We calculated the transverse speed of sound and phonon-limited electron mobility at 300 K of 10 crystals with the zinc-blende structure. The method was r2SCAN. The program was VASP 6.6.1. The results are collected in the table below. For the mobility, the bands were fitted to HSE06 in VASP, and the electron–phonon couplings come from a GGA in Quantum ESPRESSO.

| crystal | transverse speed of sound (km/s) | electron mobility at 300 K (cm²/(V s)) |
|---|---|---|
| GaP | 3.727 | 289 |
| AlSb | 2.782 | 363 |
| CdS | 1.891 | 415 |
| AlAs | 3.497 | 479 |
| BeS | 5.412 | 508 |
| SiGe | 4.020 | 938 |
| CdTe | 1.579 | 1179 |
| BP | 7.670 | 1508 |
| InP | 2.722 | 3931 |
| GaAs | 2.952 | 9341 |

The transverse speed of sound is highest for BP. Its value is 7.670 km/s. The transverse speed of sound is lowest for CdTe. Its value is 1.579 km/s. Does the transverse speed of sound depend on the phonon-limited electron mobility at 300 K here? The table gives no clear sign of it.